## Formation energy and minimum direct gap of crystals of space group I4/mmm that contain oxygen

For 11 crystals of space group I4/mmm that contain oxygen, the formation energy and minimum direct gap given here were calculated with LDA, using Quantum ESPRESSO. The column giving the mean atomic mass follows from the formula and therefore carries no computational uncertainty.

```
crystal        formation energy (eV/atom)  mean atomic mass (u)  minimum direct gap (eV)
Ca2LiLaTi4O12                     -3.4312                    30                    1.939
Li4WO4                            -2.1331                    31                    0.627
Sr2LiLaTi4O12                     -3.4708                    35                    1.914
Nb2O5                             -2.8164                    38                    0.988
Sc2SeO2                           -3.1942                    40                    2.009
Ba2LiLaTi4O12                     -3.4398                    40                    1.894
LiLaTi4Pb2O12                     -3.0059                    47                    1.976
La2Ag2Ge3O10                      -2.1669                    51                    0.960
Cu4WO4                            -0.9453                    56                    0.269
Ag4WO4                            -0.8074                    75                    0.974
Bi2SeO2                           -1.1631                   106                    1.517
```

Of all entries, the formation energy is highest for Ag4WO4 and lowest for Sr2LiLaTi4O12, the values being -0.8074 eV/atom and -3.4708 eV/atom respectively. Crystals with a higher formation energy tend, on the whole, to have a smaller minimum direct gap.

The tendency does not hold for Sc2SeO2 and Sr2LiLaTi4O12. With a formation energy of -3.1942 eV/atom, Sc2SeO2 exceeds Sr2LiLaTi4O12 (-3.4708 eV/atom) in this respect, but its minimum direct gap of 2.009 eV is larger than that of Sr2LiLaTi4O12, which is 1.914 eV. Of the crystals listed, 3 contain tungsten. Their formation energy averages -1.2953 eV/atom, while the remaining crystals average -2.8360 eV/atom.